# Films that contain strontium: band gap and electron affinity

The band gap and electron affinity given here for 10 films that contain strontium were calculated, with r2SCAN as the method and the unnamed code as the code.

```
crystal           crystal structure                    film  band gap (eV)  electron affinity (eV)
Sr3SiO(100)                    Pnma                  14.1 Å           0.27                    1.57
BaSrCa2Sb2O(100)               I4mm                   9.6 Å           0.52                    2.05
SrCdSnH2(11-20)                P3m1                   7.1 Å           0.89                    3.55
Sr2SO3(100)                       –  10 Å, S at the surface           2.20                    3.27
Sr5TeSe4(001)                  I4/m                   9.4 Å           2.66                    2.04
Ba2SrS3(010)                   Immm                   9.3 Å           2.67                    1.81
SrTiO3(100)                  I4/mcm                  11.0 Å           2.93                    3.59
SrO2(100)                      Cmcm                  10.3 Å           2.98                    1.27
Sr2TiSnO6(100)                 I4/m                   8.5 Å           2.99                    3.46
Sr2TaGaO6(100)                 I4/m                   8.3 Å           3.55                    2.50
```

At the top of the range in band gap sits Sr2TaGaO6(100) with 3.55 eV, and at the bottom Sr3SiO(100) with 0.27 eV. Sorting by the electron affinity does not put the band gap in any recognisable order here. With 3.55 eV and 3.59 eV, SrCdSnH2(11-20) and SrTiO3(100) are nearly equal in electron affinity, yet the band gap is 0.89 eV for SrCdSnH2(11-20) and 2.93 eV for SrTiO3(100).